### Crystals that contain silicon: bulk modulus, mean nearest-neighbour distance and shear modulus

For 12 crystals that contain silicon, the bulk modulus, mean nearest-neighbour distance and shear modulus listed here come from calculations with SevenNet-l3i5, carried out in SevenNet 0.13.0. The mean atomic mass listed in the table is not a result of the calculations. It follows directly from the chemical formula.

| crystal | structure | bulk modulus (GPa) | mean nearest-neighbour distance (Å) | shear modulus (GPa) | mean atomic mass (u) |
|---|---|---|---|---|---|
| SiSn3 | P-4m2 | 42.72 | 2.693 | 15 | 96.1 |
| TiNbW2Si4 | Pmm2 | 154.53 | 2.583 | 55 | 77.6 |
| Hf2V2Si3Ge | Pm | 139.34 | 2.502 | 58 | 77.0 |
| Si3Sn4C | P3m1 | 56.54 | 2.418 | 25 | 71.4 |
| Si7Ge3Pb2 | Cm | 56.31 | 2.486 | 20 | 69.1 |
| Co2Ni2SiGe3 | Pm | 160.74 | 2.327 | 41 | 60.2 |
| HfIn2SiO7 | Cm | 111.64 | 1.847 | 40 | 49.8 |
| Co3PdSi8 | Cmmm | 150.63 | 2.314 | 30 | 42.3 |
| Zr2NbSiO8 | Cmmm | 211.00 | 1.920 | 95 | 36.0 |
| MgSiP2 | I-42d | 69.45 | 2.338 | 29 | 28.6 |
| Si2P2O | Cmc2_1 | 28.83 | 1.896 | 27 | 26.8 |
| SiO2 | rutile | 276.55 | 1.775 | 178 | 20.0 |

Of all the crystals listed, SiO2 has the highest bulk modulus, namely 276.55 GPa, and Si2P2O the lowest, namely 28.83 GPa. Broadly speaking, a higher shear modulus goes hand in hand with a higher bulk modulus in this table. The trend does not always hold. Hf2V2Si3Ge has a higher shear modulus than Co2Ni2SiGe3 (58 GPa against 41 GPa), yet its bulk modulus is lower: 139.34 GPa compared with 160.74 GPa. A second exception involves Si2P2O and Si7Ge3Pb2: Si2P2O has the higher shear modulus, 27 GPa against 20 GPa, yet its bulk modulus is lower, at 28.83 GPa compared with 56.31 GPa for Si7Ge3Pb2.